### Crystals that contain silicon: longitudinal speed of sound and mean nearest-neighbour distance

This page collects calculated longitudinal speed of sound and mean nearest-neighbour distance for 12 crystals that contain silicon. The calculations used AM05 as implemented in VASP 6.6.1.

```
crystal     structure  longitudinal speed of sound (km/s)  mean nearest-neighbour distance (Å)
Mg2Si    antifluorite                                7.68                                 2.74
W2MoSi6          C222                                7.22                                 2.55
LiPd2Si       Heusler                                5.25                                 2.54
OsSi        CsCl type                                6.05                                 2.54
SiGe7           P-43m                                5.25                                 2.44
Si3Ge5          P-43m                                5.93                                 2.42
Si7Ge           P-43m                                7.89                                 2.36
NiSi2        fluorite                                6.92                                 2.33
Sr2SiO4        I4/mmm                                6.78                                 2.03
SiC       zinc blende                               12.06                                 1.89
TiSiO4          F-43m                                8.96                                 1.66
SiO2           P3_221                                5.85                                 1.62
```

The longitudinal speed of sound varies without a clear pattern when the crystals are ordered by mean nearest-neighbour distance.